The table covers 11 crystals that contain titanium. Its columns give the densities of states near the Fermi level, as calculated with LDA in PySCF. The crystal structures had been relaxed with PBEsol before these calculations. The mean atomic mass depends only on the formula. The calculations do not affect it.

| crystal | mean atomic mass (u) | DOS within 0.2 eV of the Fermi level (states/eV per atom) |
|---|---|---|
| TiNbO4 (Cmmm) | 34.13 | 0.56 |
| TiCr3Al2C2 (P3m1) | 35.23 | 0.59 |
| TiNbVN3 (P3m1) | 38.96 | 0.55 |
| TiVMoN3 (P3m1) | 39.46 | 0.51 |
| Ti3Co3SiGe2 (P-6) | 54.86 | 0.79 |
| TiGe (P6_3/mmc) | 60.25 | 0.26 |
| HfTiN2 (P-6m2) | 63.59 | 0.26 |
| TiRh (CsCl type) | 75.39 | 1.47 |
| TiRh (WC type) | 75.39 | 1.46 |
| TiAlCuIr (F-43m) | 82.65 | 0.83 |
| TiTaGe2 (Pmm2) | 93.52 | 0.44 |

Knowing the density of states near the Fermi level of a crystal in this table says little about its mean atomic mass. The table holds 3 crystals that contain nitrogen. The mean density of states near the Fermi level is 0.44 states/eV per atom for these and 0.80 states/eV per atom for the rest.